### Results for crystals that contain phosphorus: band gaps

For 7 crystals that contain phosphorus, the table lists band gaps. These are calculated values, obtained with r2SCAN in GPAW 26.7.0. For the geometries, I used structures that had been relaxed with PBE beforehand. Unlike the other values, the mean atomic mass does not depend on the calculations, only on the formula.

| crystal | mean atomic mass (u) | band gap (eV) |
|---|---|---|
| Al6As5P (P31m) | 47 | 2.14 |
| Ga4AsP3 (P-43m) | 56 | 1.59 |
| Al5Sb2As2P (C2) | 56 | 1.56 |
| AgPS3 (C2/m) | 47 | 1.53 |
| Ga5SbP4 (Imm2) | 59 | 0.93 |
| Ba3ZnP2S (P4/mmm) | 82 | 0.57 |
| In8Sb3As3P2 (P3m1) | 98 | 0.00 |

In most cases a larger band gap goes with a lower mean atomic mass, although there are exceptions. Ga4AsP3 has a larger band gap than AgPS3 (1.59 eV against 1.53 eV), but its mean atomic mass, 56 u, is higher than that of AgPS3, 47 u.